VASP 6.6.1 calculations at the SCAN level provide the density, lattice parameter a and formation energy listed here for 10 crystals of the Cu3Au type.

```
crystal  density (g/cm³)  a (Å)  formation energy (eV/atom)
Cs3Sr              2.133  7.234                       0.137
MgAu3             15.275  4.059                      −0.478
Ag3Rh             10.993  4.009                       0.244
Rb3Sr              1.766  6.864                       0.128
ScPt3             17.213  3.932                      −1.229
FeCo3              8.823  3.525                      −0.074
VPt3              18.447  3.855                      −0.637
InPt3             18.542  3.973                      −0.430
ZrIr3             18.521  3.912                      −0.858
K3Sr               1.221  6.531                       0.113
```

The highest formation energy in the table belongs to Ag3Rh (0.244 eV/atom), the lowest to ScPt3 (−1.229 eV/atom). Where the formation energy is higher, the density tends to be lower. One exception is Ag3Rh: its formation energy is higher than that of K3Sr (0.244 eV/atom against 0.113 eV/atom), yet its density is higher (10.993 g/cm³ against 1.221 g/cm³). Of the crystals in the table, 3 contain platinum. Their mean formation energy is −0.765 eV/atom, while the remaining ones average −0.113 eV/atom.